## Table of mean nearest-neighbour distance and formation energy for crystals of four elements

This table contains 16 crystals of four elements together with their mean nearest-neighbour distance and formation energy, each calculated with SevenNet-l3i5 as implemented in SevenNet.

| crystal | structure | mean nearest-neighbour distance (Å) | formation energy (eV/atom) |
|---|---|---|---|
| Au3Bi2PS6 | P-3m1 | 2.71 | 0.0829 |
| GaInCdO4 | R3m | 2.07 | -1.4955 |
| Li2AlGaO4 | C222_1 | 1.84 | -2.3768 |
| HfSnPb2O6 | Fm-3m | 2.24 | -1.9683 |
| CsKHCl | P4mm | 2.92 | -1.0495 |
| BaCdPbO4 | I4mm | 2.19 | -1.2879 |
| Li2ZnCdF6 | R3 | 2.01 | -2.5556 |
| FeCoNi4Pt2 | Pmmm | 2.54 | -0.0759 |
| MnCo2MoP2 | Pmn2_1 | 2.27 | -0.6521 |
| NaSb3H2O9 | P-1 | 1.67 | -1.2386 |
| Al2Ga3As3P2 | R3m | 2.43 | -0.4577 |
| ZrHfSi2O8 | C222 | 1.85 | -2.8185 |
| Sc2TaNbRu4 | P4/mmm | 2.76 | -0.5815 |
| LaLuY2O6 | P3m1 | 2.31 | -3.4729 |
| Na2Mg2SiSe | Pmm2 | 2.78 | -0.3203 |
| La2TiFeS6 | Fm-3m | 2.47 | -1.3905 |

With some exceptions, the crystals with a larger mean nearest-neighbour distance are also those with a higher formation energy. One deviation concerns LaLuY2O6 and NaSb3H2O9: with 2.31 Å against 1.67 Å, LaLuY2O6 has the larger mean nearest-neighbour distance, yet its formation energy, -3.4729 eV/atom, is lower than the -1.2386 eV/atom of NaSb3H2O9. For MnCo2MoP2 and LaLuY2O6, the mean nearest-neighbour distance differs only slightly (2.27 Å against 2.31 Å), whereas the formation energy differs considerably (-0.6521 eV/atom against -3.4729 eV/atom).